## Data on crystals of space group F-43m: lattice parameter a, elastic constant C12 and maximum zone-centre phonon frequency without LO shift

For 10 crystals of space group F-43m, the lattice parameter a, elastic constant C12 and maximum zone-centre phonon frequency without LO shift were calculated with rigid-ion Morse using LAMMPS, and the results are given below.

| crystal | a (Å) | C12 (GPa) | max. phonon at Γ, no LO shift (cm⁻¹) |
|---|---|---|---|
| CaCr4CoO8 | 8.6162 | 152 | 932.3 |
| Mg4SiGeO8 | 8.2536 | 125 | 895.5 |
| MgSc4ZnO8 | 8.7409 | 123 | 740.3 |
| MgZnAl4O8 | 8.0617 | 188 | 951.4 |
| Mg4TiSnO8 | 8.5672 | 127 | 848.0 |
| Mg4SiSnO8 | 8.4488 | 123 | 894.0 |
| BaSrTiSnO6 | 8.0578 | 114 | 832.7 |
| TiNi4SiO8 | 8.2578 | 135 | 880.9 |
| Mg4ZrSnO8 | 8.7440 | 144 | 920.8 |
| ZnCr4CoO8 | 8.3732 | 151 | 835.8 |

The highest maximum zone-centre phonon frequency without LO shift in the table belongs to MgZnAl4O8, at 951.4 cm⁻¹, and the lowest to MgSc4ZnO8, at 740.3 cm⁻¹. The maximum zone-centre phonon frequency without LO shift and the elastic constant C12 tend to rise together: a higher maximum zone-centre phonon frequency without LO shift usually goes with a higher elastic constant C12. Compare Mg4SiGeO8 and ZnCr4CoO8: the maximum zone-centre phonon frequency without LO shift is 895.5 cm⁻¹ for Mg4SiGeO8 and 835.8 cm⁻¹ for ZnCr4CoO8, while the elastic constant C12 is 125 GPa and 151 GPa. So the crystal with the higher maximum zone-centre phonon frequency without LO shift here has the lower elastic constant C12. BaSrTiSnO6 and ZnCr4CoO8 show that a similar maximum zone-centre phonon frequency without LO shift need not mean a similar elastic constant C12. The maximum zone-centre phonon frequencies without LO shift are 832.7 cm⁻¹ and 835.8 cm⁻¹, the elastic constants C12 114 GPa and 151 GPa.